Here we look at 20 crystals of space group P3m1 that contain iridium. For each one, the density, elastic constant C13 and elastic constant C33 were calculated with MACE-MPA-0, using MACE 0.3.16.

| crystal | density (g/cm³) | C13 (GPa) | C33 (GPa) |
|---|---|---|---|
| NiIr2SiGe2 | 11.51 | 66 | 82.3 |
| CuAgIrMo | 12.57 | 91 | 228.9 |
| Co8Ag3Ir3 | 12.14 | 92 | 276.4 |
| Fe2NiIr | 11.79 | 110 | 307.5 |
| NiCu2Ir | 12.49 | 113 | 293.9 |
| Co8Pd3Ir3 | 12.59 | 114 | 356.9 |
| AlCuIr | 11.44 | 120 | 313.9 |
| CoIrMo2 | 13.09 | 127 | 363.4 |
| CoIrRu | 14.69 | 137 | 488.4 |
| CuIr | 15.77 | 139 | 347.7 |
| PdIrRuSi6 | 6.66 | 140 | 198.8 |
| AlRhIr | 12.64 | 144 | 410.9 |
| CoNiIrSi6 | 6.31 | 144 | 264.2 |
| Al3Pt4Ir | 14.65 | 152 | 366.8 |
| NiIrRuSi6 | 6.48 | 152 | 249.5 |
| Co3Ir2Ru | 14.20 | 155 | 431.8 |
| FeNi2Ir3Si3 | 10.97 | 157 | 250.5 |
| CoNi2Ir3Si3 | 11.08 | 160 | 226.1 |
| CoIrRu2 | 14.04 | 171 | 504.5 |
| NiIr2Ru | 16.67 | 190 | 445.3 |

Broadly speaking, where the density is higher, the elastic constant C33 is higher as well. Not every pair follows this. The elastic constant C33 of NiIr2SiGe2 (82.3 GPa) is lower than that of CoNiIrSi6 (264.2 GPa), even though NiIr2SiGe2 has a higher density, 11.51 g/cm³ against 6.31 g/cm³. If we pick out the 6 crystals that contain silicon, their average density is 8.84 g/cm³. For the others, it is 13.48 g/cm³. Although NiIr2SiGe2 and AlCuIr are almost level in density (11.51 g/cm³ against 11.44 g/cm³), the elastic constant C33 of NiIr2SiGe2 is 82.3 GPa and that of AlCuIr is 313.9 GPa. The highest density in this table is that of NiIr2Ru, 16.67 g/cm³, while the lowest is that of CoNiIrSi6, 6.31 g/cm³.